The table lists effective hole mass, volume per atom and band gap for 14 crystals that contain gallium. All values were calculated at the r2SCAN level with the unnamed plane-wave code.

| crystal | hole mass (mₑ) | volume per atom (Å³) | band gap (eV) |
|---|---|---|---|
| Lu2GaInO6 (P-6m2) | 1.289 | 12.9 | 2.6 |
| GaInS3 (R32) | 0.660 | 20.2 | 0.9 |
| AlGa4BN6 (P3m1) | 0.622 | 10.3 | 2.9 |
| GaBiTeO6 (P312) | 0.616 | 12.8 | 2.8 |
| Ga3AlN4 (P3m1) | 0.569 | 11.1 | 2.8 |
| AlGa5N6 (P3m1) | 0.558 | 11.2 | 2.6 |
| Ga2InBN4 (P3m1) | 0.484 | 11.0 | 1.3 |
| Al3GaIn2P6 (P-4m2) | 0.290 | 22.1 | 1.9 |
| AlGa2P3 (I-4m2) | 0.272 | 20.4 | 1.9 |
| Ga2BP3 (Imm2) | 0.244 | 17.1 | 1.0 |
| AlGa5As2P4 (Cm) | 0.220 | 21.1 | 1.8 |
| Ga4In4As3P5 (Amm2) | 0.159 | 23.8 | 1.0 |
| GaAlSb2 (I-42d) | 0.139 | 29.2 | 1.1 |
| GaInAs2 (Pmn2_1) | 0.064 | 25.5 | 0.3 |

The largest band gap in the table belongs to AlGa4BN6, at 2.9 eV. The smallest belongs to GaInAs2, at 0.3 eV. In this table, the band gap tends to drop as the volume per atom rises.

An example against the trend: Lu2GaInO6 has a volume per atom of 12.9 Å³, Ga2InBN4 one of 11.0 Å³. The band gap of Lu2GaInO6 is 2.6 eV, which is larger than 1.3 eV for Ga2InBN4. Compare Ga3AlN4 and Ga2InBN4. The volume per atom is almost equal (11.1 Å³ and 11.0 Å³). The band gap is clearly different (2.8 eV and 1.3 eV).